For this exercise I calculated the change in volume per atom, maximum gap near the Fermi level and substitution energy of 15 point defects in crystals that contain germanium with r2SCAN+D3(BJ), running the unnamed code, and collected the results in the table below.

| crystal | crystal structure | defect | change in volume (%) | max. gap near the Fermi level (eV) | substitution energy (eV) |
|---|---|---|---|---|---|
| Cd2SiGeO6 | R3 | Ga-doped, cell of 40 atoms | 1.57 | 2.6 | 4.6 |
| Si2GeN4 | Imma | S-doped, cell of 28 atoms | 5.21 | 1.6 | 4.2 |
| Ge | diamond | Ta-doped, cell of 32 atoms | 1.14 | 0.4 | 3.4 |
| SiGeSn2O8 | Imm2 | In-doped, cell of 48 atoms | 0.76 | 2.6 | 2.5 |
| MgGeP2 | I-42d | Ag-doped, cell of 40 atoms | -0.50 | 1.2 | 2.3 |
| GeS2 | P4_2/nmc | I-doped, cell of 24 atoms | 5.88 | 1.2 | 1.6 |
| ZrGeTe4 | Cmc2_1 | Sb-doped, cell of 36 atoms | -0.73 | 0.4 | 1.0 |
| Cu2GeSe2S | Cmc2_1 | P-doped, cell of 36 atoms | -0.24 | 0.3 | 0.4 |
| GeBiTe3 | P-31m | Sn-doped, cell of 30 atoms | -1.79 | 0.3 | 0.2 |
| Ge3N4 | P31c | Nb-doped, cell of 28 atoms | 2.85 | 2.2 | 0.0 |
| ZnGeAs2 | I-42d | Si-doped, cell of 40 atoms | -0.48 | 0.8 | -0.2 |
| GeSe2 | I-42d | Si-doped, cell of 48 atoms | -0.31 | 1.8 | -0.6 |
| GeN2 | Pa-3 | F-doped, cell of 24 atoms | 1.93 | 2.7 | -1.0 |
| GeO2 | P4_12_12 | Nb-doped, cell of 24 atoms | 6.07 | 4.3 | -1.0 |
| Hf3Ge3N8 | Imm2 | O-doped, cell of 28 atoms | 0.37 | 1.2 | -2.3 |

In this table, maximum gap near the Fermi level and substitution energy are not related in any clear way. Of all entries, Ga-doped Cd2SiGeO6 has the highest substitution energy, at 4.6 eV, and O-doped Hf3Ge3N8 the lowest, at -2.3 eV. The 3 crystals that contain silicon have a mean substitution energy of 3.8 eV. For the others the mean is 0.3 eV. All defects here are neutral. Their energies refer to atoms exchanged with the pure elements.